**A table of density of states near the Fermi level and mean nearest-neighbour distance for crystals of space group C2/m**

We used CP2K 2026.2 with LDA to calculate the density of states near the Fermi level and mean nearest-neighbour distance of 11 crystals of space group C2/m, and the table summarizes what came out.

```
crystal     DOS within 0.2 eV of the Fermi level (states/eV per atom)  mean nearest-neighbour distance (Å)
Si4C                                                             0.09                                1.989
AlBAs2                                                           0.11                                2.070
Sb2AsPF                                                          0.19                                2.380
CrPTe3                                                           0.35                                2.540
Ni3Sn2Sb2                                                        0.42                                2.552
Al3Ni                                                            0.45                                2.528
InAs                                                             0.51                                2.961
In2Ni3Bi2                                                        0.52                                2.633
TiAl3                                                            0.52                                2.719
Bi                                                               0.58                                3.190
CsLaNi4As4                                                       0.65                                2.479
```

As a rule, though not in every case, the crystals with a higher density of states near the Fermi level are also those with a larger mean nearest-neighbour distance. A counterexample is CsLaNi4As4, whose density of states near the Fermi level (0.65 states/eV per atom) is higher than that of InAs (0.51 states/eV per atom) but whose mean nearest-neighbour distance (2.479 Å) is smaller than the value for InAs (2.961 Å). The mean nearest-neighbour distance is largest for Bi (3.190 Å) and smallest for Si4C (1.989 Å).